Here we give the minimum direct gaps for 13 crystals that contain magnesium. These are calculated values, obtained with G0W0@PBE in ABINIT. The structures were not relaxed with the method used for these calculations. They come from an earlier relaxation with PBE. Keep in mind that the mean atomic mass is taken from the formula and is not an output of the calculations.

| crystal | structure | mean atomic mass (u) | minimum direct gap (eV) |
|---|---|---|---|
| MgZnO2 | P-4m2 | 30.4 | 3.5 |
| MgSnO3 | cubic perovskite | 38.2 | 3.2 |
| Rb2Mg2BiSb | P4mm | 91.7 | 1.0 |
| MgTe | rock salt | 76.0 | 3.0 |
| MgHfO3 | cubic perovskite | 50.2 | 2.2 |
| MgZnO2 | P4/mmm | 30.4 | 4.1 |
| SrMg2P2 | P-3m1 | 39.6 | 3.0 |
| MgZnSeS | P3m1 | 50.2 | 2.8 |
| MgCd2O3 | P-3m1 | 49.5 | 1.5 |
| SrMg2Bi2 | P-3m1 | 110.8 | 1.0 |
| Mg2SeS | P3m1 | 39.9 | 4.2 |
| MgO | P6_3/mmc | 20.2 | 5.5 |
| SrMg2Sb2 | P-3m1 | 76.0 | 2.1 |

In this set, a higher mean atomic mass generally comes with a smaller minimum direct gap, although the relation is not strict. MgTe goes against the trend when set beside MgCd2O3. Its mean atomic mass is higher, 76.0 u against 49.5 u, while its minimum direct gap is larger, 3.0 eV against 1.5 eV.